### Net spin moment per atom and density of states near the Fermi level of films that contain cobalt

For 11 films that contain cobalt, the net spin moment per atom and density of states near the Fermi level given below were obtained from AM05 calculations carried out in SIESTA. The calculations were performed on structures relaxed beforehand with PBEsol.

```json
[
  {"crystal": "Fe2Co(010)", "crystal structure": "Fmmm", "film": "9.9 Å", "net moment per atom (μB)": 2.30, "DOS within 0.2 eV of the Fermi level (states/eV per atom)": 0.9},
  {"crystal": "FeCo3(001)", "crystal structure": "C2/c", "film": "4.0 Å", "net moment per atom (μB)": 1.86, "DOS within 0.2 eV of the Fermi level (states/eV per atom)": 1.3},
  {"crystal": "Co5Pd(110)", "crystal structure": "P4/mmm", "film": "5.4 Å", "net moment per atom (μB)": 1.53, "DOS within 0.2 eV of the Fermi level (states/eV per atom)": 1.5},
  {"crystal": "FeCo2Ni3(110)", "crystal structure": "P4mm", "film": "5.2 Å", "net moment per atom (μB)": 1.41, "DOS within 0.2 eV of the Fermi level (states/eV per atom)": 1.5},
  {"crystal": "Co2Ni(110)", "crystal structure": "I4/mmm", "film": "8.6 Å", "net moment per atom (μB)": 1.35, "DOS within 0.2 eV of the Fermi level (states/eV per atom)": 1.3},
  {"crystal": "CoRh(100)", "crystal structure": "–", "film": "8 Å, Co at the surface", "net moment per atom (μB)": 1.20, "DOS within 0.2 eV of the Fermi level (states/eV per atom)": 1.5},
  {"crystal": "CoNiRh2(100)", "crystal structure": "–", "film": "8 Å, Ni at the surface", "net moment per atom (μB)": 0.92, "DOS within 0.2 eV of the Fermi level (states/eV per atom)": 1.6},
  {"crystal": "CoAu(111)", "crystal structure": "–", "film": "8 Å, Au at the surface", "net moment per atom (μB)": 0.82, "DOS within 0.2 eV of the Fermi level (states/eV per atom)": 0.4},
  {"crystal": "CoCu(11-20)", "crystal structure": "R-3m", "film": "7.4 Å", "net moment per atom (μB)": 0.80, "DOS within 0.2 eV of the Fermi level (states/eV per atom)": 1.1},
  {"crystal": "CoRh2Ru(100)", "crystal structure": "–", "film": "8 Å, Ru at the surface", "net moment per atom (μB)": 0.41, "DOS within 0.2 eV of the Fermi level (states/eV per atom)": 1.6},
  {"crystal": "CoGe(110)", "crystal structure": "CsCl type", "film": "8.2 Å", "net moment per atom (μB)": 0.11, "DOS within 0.2 eV of the Fermi level (states/eV per atom)": 0.9}
]
```

No clear relation between net spin moment per atom and density of states near the Fermi level is apparent in this table.